# Computed volume per atom and Young's modulus across crystals of space group R3m

The table lists volume per atom and Young's modulus for 12 crystals of space group R3m. All values were obtained from PET-OMat-S+D3(BJ) calculations in UPET.

\begin{tabular}{lrr}
\hline
crystal & volume per atom (Å³) & Young's modulus (GPa) \\
\hline
MgSiN2 & 10.782 & 219.55 \\
Al4TeSe2S & 24.978 & 44.16 \\
InSbTe2S & 28.370 & 18.86 \\
Ga2In3Sb2As3 & 28.727 & 62.48 \\
YAgTeSe & 25.512 & 53.90 \\
NiICl & 23.188 & 59.04 \\
Ti2AlNi2P & 14.129 & 215.93 \\
Zn2TeSe & 25.423 & 59.41 \\
MoSeS & 18.493 & 89.60 \\
ZrHfNi2Sn2 & 18.504 & 199.50 \\
Hg2TeSe & 32.350 & 36.12 \\
Cd2TeSe & 31.638 & 32.28 \\
\hline
\end{tabular}

Where the volume per atom is larger, the Young's modulus is usually lower. This does not hold for Ga2In3Sb2As3 and Al4TeSe2S: Ga2In3Sb2As3 has the larger volume per atom (28.727 Å³ against 24.978 Å³), but its Young's modulus is higher (62.48 GPa against 44.16 GPa). The series Zn2TeSe 59.41 GPa, Cd2TeSe 32.28 GPa, Hg2TeSe 36.12 GPa shows no steady rise or fall of Young's modulus down the group.